Listed here are 16 crystals that contain caesium with their shear modulus, elastic constant C12, elastic constant C44 and volume per atom. The values were calculated with PET-OMat-S, using UPET.

| crystal | structure | shear modulus (GPa) | C12 (GPa) | C44 (GPa) | volume per atom (Å³) |
|---|---|---|---|---|---|
| CsCaCl3 | cubic perovskite | 13.34 | 10.4 | 10 | 32.700 |
| CsLiCl2 | P4/nmm | 6.40 | 24.4 | 5 | 29.529 |
| CsZrCl3 | P6_3/mmc | 7.12 | 9.6 | 8 | 30.866 |
| Cs2ZnPbBr6 | P4/mmm | 8.07 | 8.2 | 5 | 37.763 |
| Cs2S | antifluorite | 5.88 | 6.9 | 4 | 46.473 |
| Cs2AlAgBr6 | Fm-3m | 5.85 | 20.3 | 10 | 32.694 |
| CsBiO3 | cubic perovskite | 58.22 | 36.3 | 52 | 17.282 |
| Cs2InAgBr6 | Fm-3m | 8.55 | 17.6 | 10 | 35.241 |
| CsBa2PCl2 | P-6m2 | 10.81 | 19.1 | 10 | 38.409 |
| Cs2CdPbBr5Cl | P4/mmm | 9.11 | 22.7 | 6 | 38.525 |
| CsAlO2 | Fd-3m | 45.93 | 71.6 | 74 | 17.268 |
| Cs2SiF6 | Fm-3m | 6.03 | 12.5 | 6 | 20.603 |
| CsSnBrCl2 | P4/mmm | 8.97 | 9.4 | 5 | 37.545 |
| Cs4MnNi3F12 | R-3m | 23.11 | 31.6 | 20 | 16.889 |
| CsLiBr2 | P4/nmm | 5.20 | 19.9 | 4 | 34.691 |
| Cs2BaTiS4 | P-3m1 | 7.11 | 29.6 | 17 | 30.142 |

At one end of the range stands CsBiO3, with a shear modulus of 58.22 GPa. At the other stands CsLiBr2, with 5.20 GPa. A higher shear modulus generally goes with a higher elastic constant C44 in this table, with some exceptions.

One exception is CsSnBrCl2: its shear modulus of 8.97 GPa is higher than the 5.85 GPa of Cs2AlAgBr6, but its elastic constant C44, 5 GPa, is lower than that of Cs2AlAgBr6, 10 GPa. Another exception concerns Cs2CdPbBr5Cl and Cs2BaTiS4. Of the two, Cs2CdPbBr5Cl has the higher shear modulus, 9.11 GPa as opposed to 7.11 GPa, whereas its elastic constant C44 is lower: 6 GPa for Cs2CdPbBr5Cl and 17 GPa for Cs2BaTiS4.